The values below are calculated with PBE+D3 in GPAW 26.7.0 and cover the shear modulus and density of 8 crystals of two elements.

| crystal | shear modulus (GPa) | density (g/cm³) |
|---|---|---|
| LaSn3 (Cu3Au type) | 31.1 | 7.60 |
| BaHg (CsCl type) | 14.8 | 7.85 |
| Mg2Sn (antifluorite) | 24.2 | 3.64 |
| LiHg (CsCl type) | 17.2 | 9.76 |
| Mg2Si (antifluorite) | 47.9 | 2.05 |
| LiBr (zinc blende) | 6.6 | 2.96 |
| LiPb (CsCl type) | 15.2 | 8.16 |
| CuBr (zinc blende) | 11.0 | 5.30 |

Of all crystals listed, LiHg shows the highest density, at 9.76 g/cm³, while Mg2Si shows the lowest, at 2.05 g/cm³. Across the table, the density does not follow the shear modulus in any clear way. Averaged over the 3 crystals that belong to the CsCl type, the density is 8.59 g/cm³, compared with 4.31 g/cm³ for the rest.